The table below covers 9 nitrogen-doped crystals. The maximum atomic spin moment and gap between filled and empty levels in it were calculated with PBEsol, using VASP.

```
crystal    crystal structure                     defect  max. spin moment of an atom (μB)  gap between filled and empty levels (eV)
Mg3Zn5O8                  Pm  N-doped, cell of 32 atoms                               0.3                                     0.000
WMoO6                   P4mm  N-doped, cell of 32 atoms                               0.4                                     0.000
Al2GaInO6                 Cm  N-doped, cell of 30 atoms                               0.4                                     0.448
La2O3                  P-3m1  N-doped, cell of 30 atoms                               0.4                                     0.000
KLaTi2O6                Pmm2  N-doped, cell of 40 atoms                               0.5                                     0.207
TaNbO5                  P2/m  N-doped, cell of 28 atoms                               0.5                                     0.941
TiO2                    Pnma  N-doped, cell of 24 atoms                               0.5                                     0.433
AlGaO3                    Cc  N-doped, cell of 40 atoms                               0.5                                     0.920
GeO2                P4_2/mnm  N-doped, cell of 24 atoms                               0.6                                     0.571
```

There's a tendency here. Where the gap between filled and empty levels is larger, the maximum atomic spin moment is usually larger as well. Not every crystal fits, though. N-doped Al2GaInO6 has a gap between filled and empty levels of 0.448 eV against 0.207 eV for N-doped KLaTi2O6, but its maximum atomic spin moment, at 0.4 μB, is smaller than the 0.5 μB of N-doped KLaTi2O6.